**Calculated distance to the site's neighbours and change in volume per atom of antimony-doped crystals**

The table lists the distance to the site's neighbours and change in volume per atom of 9 antimony-doped crystals. All values were calculated with PET-OMat-S in UPET.

| crystal | crystal structure | defect | mean distance to neighbours (Å) | change in volume (%) |
|---|---|---|---|---|
| Si2Ge3Sn | Imm2 | Sb-doped, cell of 30 atoms | 2.697 | 0.4 |
| Si7Ge | R3 | Sb-doped, cell of 32 atoms | 2.634 | 1.5 |
| TiAs | P6_3/mmc | Sb-doped, cell of 32 atoms | 2.713 | 1.7 |
| SiGe3 | P3m1 | Sb-doped, cell of 36 atoms | 2.674 | 2.1 |
| Si7Ge2SnC6 | Pm | Sb-doped, cell of 32 atoms | 2.275 | 2.4 |
| Si5Ge3Sn2 | R3m | Sb-doped, cell of 30 atoms | 2.743 | 2.5 |
| Si2GeSn | Pmm2 | Sb-doped, cell of 24 atoms | 2.825 | 2.7 |
| CoPdO2 | R-3m | Sb-doped, cell of 28 atoms | 2.023 | 5.0 |
| Na2Mn2AsP | P4mm | Sb-doped, cell of 24 atoms | 2.611 | 5.2 |

The data give no clear trend between the distance to the site's neighbours and the change in volume per atom.